## Results for crystals of space group I4mm: elastic constant C13, Young's modulus and volume per atom

This table covers 11 crystals of space group I4mm. For each of them it gives the elastic constant C13, Young's modulus and volume per atom. The values come from MACE-MPA-0 calculations run in MACE.

```json
[
  {"crystal": "ZrTi3VN5", "C13 (GPa)": 139, "Young's modulus (GPa)": 328.6, "volume per atom (Å³)": 10.1},
  {"crystal": "NiMoGe", "C13 (GPa)": 169, "Young's modulus (GPa)": 87.5, "volume per atom (Å³)": 13.2},
  {"crystal": "Ta3MoSi4Ge4", "C13 (GPa)": 78, "Young's modulus (GPa)": 271.1, "volume per atom (Å³)": 15.1},
  {"crystal": "Hf2TiC2N", "C13 (GPa)": 128, "Young's modulus (GPa)": 469.0, "volume per atom (Å³)": 11.5},
  {"crystal": "KNa2CuO2", "C13 (GPa)": 29, "Young's modulus (GPa)": 22.1, "volume per atom (Å³)": 17.6},
  {"crystal": "NiCuSn", "C13 (GPa)": 94, "Young's modulus (GPa)": 95.6, "volume per atom (Å³)": 14.8},
  {"crystal": "Zr2NbCN2", "C13 (GPa)": 132, "Young's modulus (GPa)": 345.3, "volume per atom (Å³)": 12.1},
  {"crystal": "Ca4BiAs", "C13 (GPa)": 16, "Young's modulus (GPa)": 57.9, "volume per atom (Å³)": 30.7},
  {"crystal": "SrCaVO4", "C13 (GPa)": 109, "Young's modulus (GPa)": 143.9, "volume per atom (Å³)": 13.1},
  {"crystal": "LuCo2SiGe", "C13 (GPa)": 113, "Young's modulus (GPa)": 174.5, "volume per atom (Å³)": 14.9},
  {"crystal": "CaRu2AsP", "C13 (GPa)": 50, "Young's modulus (GPa)": 128.4, "volume per atom (Å³)": 17.3}
]
```

Where the volume per atom is larger, the elastic constant C13 is mostly lower. NiMoGe and Hf2TiC2N go against this tendency. NiMoGe has the larger volume per atom, 13.2 Å³ against 11.5 Å³. Yet its elastic constant C13 is higher, 169 GPa against 128 GPa.